### On the band gap and volume per atom of crystals of space group I-42d

We consider here 18 crystals of space group I-42d, whose band gap and volume per atom were computed with PBE in GPAW and are listed in the table that follows. Band gaps calculated with PBE are usually smaller than measured ones.

```
crystal  band gap (eV)  volume per atom (Å³)
Si3Sn            0.000                18.644
TlCuSe2          0.000                26.650
CuSiP2           0.000                18.248
CuInS2           0.000                21.868
ZnCdSe2          0.765                26.348
MgSnN2           1.000                14.278
AlCuTe2          1.028                28.035
AlAgTe2          1.039                31.322
ScCuS2           1.156                21.280
ZnBi2S4          1.277                26.501
AuBS2            1.340                16.345
YCuS2            1.401                23.467
LiInTe2          1.415                33.936
MgGeP2           1.486                22.620
LiInSe2          1.585                27.038
NaS2             1.949                23.343
LiInS2           2.159                23.370
LiBS2            2.518                14.973
```

The extremes of volume per atom are found in LiInTe2 (33.936 Å³) and MgSnN2 (14.278 Å³). Knowing the band gap of a crystal in this set would tell one little about its volume per atom. In the series LiInS2 23.370 Å³, LiInSe2 27.038 Å³, LiInTe2 33.936 Å³, only one element changes, moving down a group of the periodic table, and the volume per atom rises at each step.